### Films with (111) faces, computed ionisation energy, electron affinity and band gap

The table lists the ionisation energy, electron affinity and band gap of 6 films with (111) faces, calculated with r2SCAN in VASP. Geometries come from an earlier relaxation with PBEsol.

| crystal | crystal structure | film | ionisation energy (eV) | electron affinity (eV) | band gap (eV) |
|---|---|---|---|---|---|
| Si3F(111) | – | 9 Å, H-capped, F at the surface | 6.900 | 5.8 | 1.107 |
| Cs2SnI6(111) | Fm-3m | 13.3 Å | 5.867 | 5.3 | 0.570 |
| Si(111) | diamond | 12.5 Å, H-capped | 4.927 | 3.7 | 1.190 |
| CaClF(111) | – | 8 Å, F at the surface | 6.549 | 1.1 | 5.460 |
| Na2O(111) | antifluorite | 19.2 Å | 3.157 | 1.1 | 2.097 |
| C(111) | diamond | 18.5 Å, H-capped | 3.476 | 0.5 | 3.020 |

In most cases, the electron affinity is smaller where the band gap is larger. Si3F(111) has a larger band gap than Cs2SnI6(111) (1.107 eV against 0.570 eV). Its electron affinity is nevertheless larger: 5.8 eV against 5.3 eV. For CaClF(111) the band gap is 5.460 eV, the largest band gap listed. For Cs2SnI6(111) it is 0.570 eV, the smallest band gap listed.